Results for crystals that contain aluminium: mean nearest-neighbour distance, minimum direct gap and density

Below are mean nearest-neighbour distance, minimum direct gap and density for 8 crystals that contain aluminium, as obtained from calculations with r2SCAN+D3(BJ) in GPAW.

```
crystal          mean nearest-neighbour distance (Å)  minimum direct gap (eV)  density (g/cm³)
Al3As2P (Imm2)                                 2.395                    1.938              3.3
AlSe (P6_3mc)                                  2.445                    2.688              3.5
Al4As3P (I-42m)                                2.403                    1.810              3.4
ScAlTe3 (P3m1)                                 2.747                    0.947              4.8
AlInP2 (P3m1)                                  2.407                    2.099              3.7
AlB3N4 (Pmm2)                                  1.494                    3.394              2.3
AlB7N8 (P-6m2)                                 1.503                    3.274              2.3
ScAlCl6 (R3)                                   2.349                    4.306              2.5
```

Density and mean nearest-neighbour distance tend to move together here. Crystals with a higher density mostly show a larger mean nearest-neighbour distance. The tendency does not hold for AlInP2 compared with AlSe. With density values of 3.7 g/cm³ and 3.5 g/cm³, their mean nearest-neighbour distances are 2.407 Å and 2.445 Å, so the mean nearest-neighbour distance of AlInP2 is smaller.